We calculate band gaps for 8 crystals of space group R3 with BLYP, running SIESTA 5.4.2, and list the results below. The structures come from an earlier relaxation with PBE, a different method from the one used here. The mean atomic mass is not a calculated result. It follows directly from the formula.

```json
[
  {"crystal": "Zr3Ge3N8", "mean atomic mass (u)": 43.12, "band gap (eV)": 1.2},
  {"crystal": "SrAl2SnO6", "mean atomic mass (u)": 35.63, "band gap (eV)": 2.2},
  {"crystal": "VCr2AlO6", "mean atomic mass (u)": 27.79, "band gap (eV)": 0.3},
  {"crystal": "Al2GeSnO6", "mean atomic mass (u)": 34.13, "band gap (eV)": 1.2},
  {"crystal": "AlGaIn2O6", "mean atomic mass (u)": 42.23, "band gap (eV)": 1.9},
  {"crystal": "Al2SnPbO6", "mean atomic mass (u)": 47.59, "band gap (eV)": 1.4},
  {"crystal": "V3AlO6", "mean atomic mass (u)": 27.58, "band gap (eV)": 0.0},
  {"crystal": "Lu2ScAlO6", "mean atomic mass (u)": 51.79, "band gap (eV)": 4.7}
]
```

The mean atomic mass and the band gap tend to rise together here: a higher mean atomic mass usually comes with a larger band gap. Zr3Ge3N8 and SrAl2SnO6 do not fit the tendency. With the higher mean atomic mass (43.12 u against 35.63 u), Zr3Ge3N8 still has the smaller band gap (1.2 eV against 2.2 eV).